### Computed density and mean nearest-neighbour distance across crystals of space group P2/m

For this screening we calculated the density and mean nearest-neighbour distance of 18 crystals of space group P2/m using PET-OMat-S as implemented in UPET 0.3.1, and the results are collected in the table. Unlike the other columns, the mean atomic mass is taken straight from the formula.

```
crystal     density (g/cm³)  mean nearest-neighbour distance (Å)  mean atomic mass (u)
TiSi3O8                4.15                               1.8106                  21.7
VMnB8                  4.26                               1.8128                  19.2
MnMoB8                 4.99                               1.8323                  23.7
Ti3GeO8                4.55                               1.9412                  28.7
Li4MnCo3O8             4.70                               1.9786                  24.2
LiFe2AgO4              4.89                               1.9793                  36.3
Ge3C                   5.28                               2.0397                  57.5
Zr5HfN6                8.25                               2.2732                  59.9
VCuBr2F                4.53                               2.3596                  58.7
FeNi3                  8.75                               2.4593                  58.0
FeCo5                  8.81                               2.4776                  58.4
Co5Pt                 11.46                               2.4882                  81.6
MgAlSi4                2.43                               2.5104                  27.3
Al2NiCu                5.63                               2.5525                  44.1
CoNi2AuSn4             9.38                               2.5765                 106.0
Co2CuAg3               9.50                               2.5975                  84.2
Zr4Si3Ge               5.81                               2.7270                  65.2
AlIn5Ni2               7.12                               2.7580                  89.8
```

The mean atomic mass and the mean nearest-neighbour distance follow each other fairly well. A higher mean atomic mass usually means a larger mean nearest-neighbour distance. Not every crystal fits, though. Zr5HfN6 has a mean atomic mass of 59.9 u against 27.3 u for MgAlSi4, but its mean nearest-neighbour distance, at 2.2732 Å, is smaller than the 2.5104 Å of MgAlSi4. Not every crystal here is known to be makeable. Calculations of this kind can't settle that, and some exist only on paper.